We ran PBE+D3(BJ) calculations in SIESTA 5.4.2 for 11 films that contain sulfur. The table gives the resulting electron affinity, ionisation energy and minimum direct gap for each of them. Before these calculations, all structures had been relaxed with PBE.

\begin{tabular}{lrrrrr}
\hline
crystal & crystal structure & film & electron affinity (eV) & ionisation energy (eV) & minimum direct gap (eV) \\
\hline
GaInS3(010) & Cm & 3.8 Å & 3.571 & 5.94 & 2.5 \\
CuAgS(010) & Cmcm & 10.3 Å & 4.279 & 4.84 & 1.1 \\
CdSO4(100) & Pmn2\_1 & 16.4 Å & 4.620 & 7.33 & 3.0 \\
Mg5Se2S3(11-20) & R3m & 8.2 Å & 3.108 & 6.23 & 3.1 \\
Zn4CdTeS4(11-20) & R3m & 4.0 Å & 3.085 & 5.99 & 2.9 \\
Zn3CdS4(11-20) & P3m1 & 9.8 Å & 3.550 & 5.98 & 2.4 \\
ZnS(11-20) & R3m & 3.8 Å & 2.531 & 6.07 & 3.5 \\
Ga2TeS2(100) & I4\_1md & 7.2 Å & 3.150 & 5.15 & 2.1 \\
Rb2S3(100) & Cmc2\_1 & 11.3 Å & 2.616 & 4.02 & 1.4 \\
Ga2S3(010) & Cc & 9.8 Å & 4.205 & 6.07 & 1.9 \\
Zn2SeS(11-20) & P3m1 & 5.9 Å & 3.350 & 6.14 & 2.8 \\
\hline
\end{tabular}

- Among these crystals, ZnS(11-20) has the largest minimum direct gap, at 3.5 eV, while CuAgS(010) has the smallest minimum direct gap, at 1.1 eV.
- Crystals with a higher ionisation energy mostly have a larger minimum direct gap as well, though the trend is not strict.
- Not every crystal fits, though. Ga2S3(010) has an ionisation energy of 6.07 eV against 5.94 eV for GaInS3(010), but its minimum direct gap, at 1.9 eV, is smaller than the 2.5 eV of GaInS3(010).